The table below lists the transverse speed of sound, elastic constant C12, lattice parameter a and Young's modulus of 12 crystals with the rock-salt structure, as calculated with MACE-MPA-0 in MACE.

| crystal | transverse speed of sound (km/s) | C12 (GPa) | a (Å) | Young's modulus (GPa) |
|---|---|---|---|---|
| LiI | 1.74 | 14 | 6.0513 | 30.12 |
| AlSe | 2.46 | 20 | 5.4554 | 67.68 |
| NdS | 2.47 | 24 | 5.7537 | 97.96 |
| GeS | 2.74 | 28 | 5.4565 | 83.94 |
| ZnTe | 1.82 | 31 | 5.7606 | 57.58 |
| GaP | 3.34 | 35 | 5.1249 | 138.44 |
| PbO | 1.79 | 65 | 5.2733 | 87.44 |
| ThC | 2.47 | 94 | 5.3424 | 167.88 |
| ThN | 2.65 | 109 | 5.1862 | 212.13 |
| AlN | 7.36 | 151 | 4.0464 | 514.05 |
| TiO | 3.59 | 151 | 4.2596 | 191.76 |
| ZnO | 3.18 | 153 | 4.3344 | 179.20 |

Comparing the columns shows that a smaller lattice parameter a mostly accompanies a higher Young's modulus, even if the pattern has exceptions. Not every pair fits the tendency. The Young's modulus of NdS (97.96 GPa) is higher than that of AlSe (67.68 GPa), but the lattice parameter a of NdS, 5.7537 Å, is larger than the 5.4554 Å found for AlSe. Of the crystals in the table, AlN has the highest Young's modulus, at 514.05 GPa, and LiI the lowest Young's modulus, at 30.12 GPa.